**Table of formation energy and Debye temperature for crystals that contain indium**

We calculated the formation energy and Debye temperature of 8 crystals that contain indium. The method was MACE-MPA-0. The program was MACE 0.3.16. The results are collected in the table below.

| crystal | structure | formation energy (eV/atom) | elastic Debye temperature (K) |
|---|---|---|---|
| GaInB2N4 | Pm | −0.383 | 489.80 |
| ScAlIn2O6 | Cm | −2.470 | 427.57 |
| Al2Ga3InP6 | C2 | −0.451 | 403.80 |
| Al3GaIn2P6 | P31m | −0.439 | 392.44 |
| ScIn2Cu3O6 | P-3m1 | −1.689 | 346.41 |
| Al2Ga3InSb6 | P3m1 | −0.148 | 230.67 |
| In3AgSe2N2 | P-4m2 | −0.100 | 228.75 |
| GaInBiP | P3m1 | −0.012 | 146.70 |

A pattern appears when we sort by formation energy. As the formation energy becomes higher, the Debye temperature mostly becomes lower. Some crystals may break the pattern. Not every crystal follows this trend. Compare GaInB2N4 with ScIn2Cu3O6. GaInB2N4 has the higher formation energy of the two, −0.383 eV/atom against −1.689 eV/atom. Yet its Debye temperature is higher, 489.80 K against 346.41 K. The formation energy is highest for GaInBiP. Its value is −0.012 eV/atom. The formation energy is lowest for ScAlIn2O6. Its value is −2.470 eV/atom.